## Computed maximum gap near the Fermi level, outward shift of the neighbours and maximum shift of a host atom of point defects in crystals that contain titanium

VASP 6.6.1 calculations at the r2SCAN level provide the maximum gap near the Fermi level, outward shift of the neighbours and maximum shift of a host atom listed here for 9 point defects in crystals that contain titanium.

```
crystal     crystal structure                                             defect  max. gap near the Fermi level (eV)  mean outward shift of neighbours (Å)  max. shift of a host atom (Å)
ZrTi2Pb3O9                 Pm         Pb vacancy (6-fold site), cell of 29 atoms                                1.37                                 0.260                           0.68
TiO2                     Pbcn                        O vacancy, cell of 23 atoms                                2.54                                 0.082                           0.23
HfTi3O8                    Cm  Hf-on-Ti antisite (site 3 of 3), cell of 36 atoms                                2.87                                 0.076                           0.11
HfTiO4                 Pmc2_1         O vacancy (next to 2 Ti), cell of 23 atoms                                2.78                                -0.047                           0.19
TiSiO4                  F-43m                       Si vacancy, cell of 23 atoms                                3.62                                -0.056                           0.06
BaCaTi2O6                Amm2                       Ti vacancy, cell of 29 atoms                                2.01                                -0.131                           1.43
Zr3TiO8                 I-42m          O vacancy (4-fold site), cell of 23 atoms                                2.74                                -0.140                           0.22
ZrHfTiGeO8                I-4         O vacancy (next to 1 Ti), cell of 23 atoms                                2.62                                -0.141                           0.19
HfTiSi2O8                  P3         Si vacancy (site 2 of 2), cell of 35 atoms                                2.76                                -0.440                           1.92
```

The largest outward shift of the neighbours in the table belongs to the Pb vacancy in ZrTi2Pb3O9 (0.260 Å), the smallest to the Si vacancy in HfTiSi2O8 (-0.440 Å). In these data, outward shift of the neighbours and maximum gap near the Fermi level do not appear to be related in any clear way.